Calculations with r2SCAN in the unnamed plane-wave code were carried out for 11 point defects in crystals that contain silicon, and the resulting distance to the site's neighbours and change in volume per atom are tabulated below.

| crystal | crystal structure | defect | mean distance to neighbours (Å) | change in volume (%) |
|---|---|---|---|---|
| SiGe3 | P3m1 | Bi-doped, cell of 48 atoms | 2.685 | 1.905 |
| Si | Ia-3 | 1.56% Bi | 2.682 | 1.068 |
| WSi2 | P6_222 | Ga-doped, cell of 27 atoms | 2.643 | 0.697 |
| Ni3PdSi4 | Pm | 16.7% Zn | 2.613 | 3.618 |
| BaSi2 | Pnma | 3.12% F | 2.591 | -0.505 |
| MoSi2 | P6_222 | B-doped, cell of 27 atoms | 2.546 | -1.505 |
| CoSi | P2_13 | 6.25% Be | 2.502 | -0.386 |
| Si6Ge3Sn | R3m | As-doped, cell of 70 atoms | 2.474 | 0.067 |
| Si5Ge5C2 | Pm | Ga-doped, cell of 48 atoms | 2.324 | -0.280 |
| SrSiO3 | C2/c | S-doped, cell of 30 atoms | 2.037 | 4.934 |
| SiC | P6_3mc | Rh-doped, cell of 32 atoms | 2.005 | 1.603 |

No clear relation between the distance to the site's neighbours and the change in volume per atom can be seen in this table. The crystals Ni3PdSi4 with 16.7% Zn and BaSi2 with 3.12% F have nearly the same distance to the site's neighbours (2.613 Å and 2.591 Å), yet their values of change in volume per atom differ clearly: 3.618 % against -0.505 %.